### Densities of states near the Fermi level for a set of crystals of three elements

The densities of states near the Fermi level of 9 crystals of three elements were obtained from WC calculations run in FLEUR MaX-R8.1, and the results are tabulated here. The calculations used structures previously relaxed with PBEsol. The mean atomic mass in the table was not a result of the calculations but followed from the formula.

\begin{tabular}{lrrr}
\hline
crystal & structure & mean atomic mass (u) & DOS within 0.2 eV of the Fermi level (states/eV per atom) \\
\hline
ScCu2Si2 & I4/mmm & 46 & 0.2 \\
TaWC2 & C2/m & 97 & 0.3 \\
Sc3RhC4 & Immm & 36 & 0.3 \\
Cd3Te2Se & I4/mmm & 112 & 0.4 \\
TiTaSi4 & Amm2 & 57 & 0.4 \\
ZrNbSi2 & Pmc2\_1 & 60 & 0.5 \\
ScNbSi4 & I4/mmm & 42 & 0.5 \\
ScTiCo4 & F-43m & 55 & 1.1 \\
LuSc3N & Pm-3m & 65 & 1.6 \\
\hline
\end{tabular}

The density of states near the Fermi level ranged from 0.2 states/eV per atom for ScCu2Si2 to 1.6 states/eV per atom for LuSc3N. In this set of crystals, the mean atomic mass gave no clear indication of the density of states near the Fermi level.